**Calculated formation energy, volume per atom, density and band gap of crystals that contain lead**

Below are 10 crystals that contain lead. Their formation energy, volume per atom, density and band gap come from calculations with BLYP in SIESTA.

| crystal | structure | formation energy (eV/atom) | volume per atom (Å³) | density (g/cm³) | band gap (eV) |
|---|---|---|---|---|---|
| HfSi3PbO9 | P-6c2 | −2.787 | 14.45 | 5.0 | 3.539 |
| PbTiO3 | Amm2 | −2.492 | 13.82 | 7.3 | 2.558 |
| ZrTiPb2O6 | R3m | −2.639 | 14.38 | 7.5 | 2.794 |
| PbZrO3 | cubic perovskite | −2.638 | 15.23 | 7.6 | 2.251 |
| ZrSnPb2O6 | P4mm | −2.062 | 15.39 | 7.8 | 1.609 |
| CaHf2PbO6 | Pmm2 | −3.127 | 14.82 | 7.8 | 3.090 |
| NbSnPb2O6 | P4/mmm | −1.795 | 15.02 | 8.0 | 0.000 |
| HfNb2Pb3O9 | Cmmm | −2.328 | 14.43 | 8.7 | 0.000 |
| HfSn2Pb3O9 | Cmmm | −1.752 | 14.98 | 8.7 | 1.301 |
| TaFePb2O6 | Fm-3m | −1.925 | 13.68 | 9.1 | 0.413 |

- In most cases, a higher formation energy goes with a smaller band gap. There may be exceptions.
- HfSn2Pb3O9 does not fit the trend when compared with HfNb2Pb3O9. It has the higher formation energy of the two (−1.752 eV/atom and −2.328 eV/atom). However, its band gap is larger (1.301 eV and 0.000 eV).
- Taking only the 3 crystals that contain tin, the mean band gap is 0.970 eV. Taking all the others, it is 2.092 eV.

Calculations of this kind do not tell us if each crystal can be made. Some of these crystals are only known on paper.